Computed mean nearest-neighbour distance, elastic constant C33 and maximum zone-centre phonon frequency without LO shift for a set of crystals of space group P3m1 that contain tin

The table below collects the calculated mean nearest-neighbour distance, elastic constant C33 and maximum zone-centre phonon frequency without LO shift of 18 crystals of space group P3m1 that contain tin, obtained with PET-OMAD-S in UPET. The mean atomic mass in the table is not a result of the calculations but follows from the formula.

| crystal | mean nearest-neighbour distance (Å) | C33 (GPa) | mean atomic mass (u) | max. phonon at Γ, no LO shift (cm⁻¹) |
|---|---|---|---|---|
| CuAuSnBi | 2.6894 | 133 | 147.05 | 193 |
| InCuAu2Sn | 2.6994 | 137 | 138.20 | 168 |
| AuPdSnSb | 2.7460 | 170 | 135.97 | 188 |
| SiSn2Pb | 2.6738 | 80 | 118.18 | 400 |
| Ge2SnPb | 2.6786 | 84 | 117.79 | 210 |
| GeSn2Te2Se | 2.9385 | 49 | 107.37 | 152 |
| GeSnPbC | 2.3657 | 77 | 102.64 | 592 |
| SiGe7Sn4 | 2.5427 | 109 | 84.28 | 352 |
| GeSn2Se2S | 2.7851 | 50 | 83.34 | 201 |
| MgSnAs2 | 2.5829 | 69 | 73.21 | 324 |
| Si3GeSn2 | 2.4835 | 121 | 65.72 | 436 |
| Si3Ge2Sn | 2.4261 | 132 | 58.04 | 451 |
| Si3Ge3SnC | 2.2373 | 190 | 54.11 | 701 |
| NbSi2SnC2 | 2.0222 | 384 | 48.63 | 875 |
| Si2GeSnC2 | 1.9896 | 273 | 45.26 | 777 |
| MgSnN2 | 2.0490 | 204 | 42.76 | 657 |
| Si5Ge2SnC4 | 1.9814 | 280 | 37.70 | 794 |
| Si7SnC8 | 1.8995 | 493 | 25.71 | 900 |

Broadly, the mean nearest-neighbour distance and the elastic constant C33 move in opposite directions, with some exceptions. One exception is AuPdSnSb: its mean nearest-neighbour distance is larger than that of GeSnPbC (2.7460 Å against 2.3657 Å), yet its elastic constant C33, 170 GPa, is higher than that of GeSnPbC, 77 GPa. In the comparison of InCuAu2Sn with SiGe7Sn4, the tendency is also broken. Here InCuAu2Sn shows the larger mean nearest-neighbour distance, 2.6994 Å as opposed to 2.5427 Å, but an elastic constant C33 of 137 GPa that is higher than the 109 GPa of SiGe7Sn4.